# Formation energy and minimum optical phonon frequency of crystals that contain arsenic

The table lists the formation energy and minimum optical phonon frequency of 11 crystals that contain arsenic, as calculated with PET-MAD-S 1.6 in UPET.

| crystal | structure | formation energy (eV/atom) | min. optical phonon at Γ (cm⁻¹) |
|---|---|---|---|
| CdSiAs2 | R3m | −0.030 | 53.74 |
| K2AuAsCl6 | Fm-3m | −1.229 | −37.76 |
| In7As3P4 | Cm | −0.374 | 47.34 |
| Ga5Sb4As | R3m | −0.261 | 35.57 |
| NaAs3 | R-3m | 0.296 | −60.66 |
| AlGaAsN | P3m1 | −0.457 | 128.36 |
| Al5Ga2AsN8 | P-42m | −0.989 | −197.25 |
| GaSbAsP | R3m | −0.061 | 48.38 |
| Nb6AlAs | Pm-3 | −0.356 | 106.87 |
| Al4InAs3P2 | R3m | −0.577 | 43.77 |
| MgGeAs2 | I-42d | −0.345 | 79.20 |

For these crystals, the minimum optical phonon frequency cannot be judged from the formation energy, as no clear trend is seen. Among the crystals listed, NaAs3 has the highest formation energy, at 0.296 eV/atom, and K2AuAsCl6 the lowest, at −1.229 eV/atom.

Where a phonon frequency is shown as negative, an imaginary frequency is meant. A structure with an imaginary frequency is not stable in the form in which it was calculated.